Maximum atomic orbital moment and maximum atomic spin moment across point defects in crystals that contain silicon

For 7 point defects in crystals that contain silicon I calculated the maximum atomic orbital moment and maximum atomic spin moment with r2SCAN+SOC, using VASP, and collected the results below. The geometries used here were relaxed with r2SCAN first.

```
crystal  crystal structure                      defect  max. orbital moment of an atom (μB)  max. spin moment of an atom (μB)
WSi2                I4/mmm  Fe-doped, cell of 27 atoms                                 0.03                              1.93
Fe11Si5              Pm-3m                      20% Sb                                 0.05                              2.83
SiS2                 I-42d  Ni-doped, cell of 24 atoms                                 0.03                              0.96
MgSiN2              Pna2_1   V-doped, cell of 32 atoms                                 0.01                              0.95
SiO2                 I-42d                      25% Li                                 0.00                              0.62
SiC            zinc blende                      3.7% V                                 0.02                              0.96
CoSi                 P2_13                      25% Be                                 0.02                              0.63
```

The maximum atomic orbital moment runs from 0.00 μB for SiO2 with 25% Li up to 0.05 μB for Fe11Si5 with 20% Sb. Maximum atomic spin moment and maximum atomic orbital moment tend to move together here. The crystals with a larger maximum atomic spin moment mostly show a larger maximum atomic orbital moment. V-doped MgSiN2 and CoSi with 25% Be go against this. V-doped MgSiN2 has the larger maximum atomic spin moment of the two (0.95 μB against 0.63 μB), yet its maximum atomic orbital moment is smaller: 0.01 μB against 0.02 μB.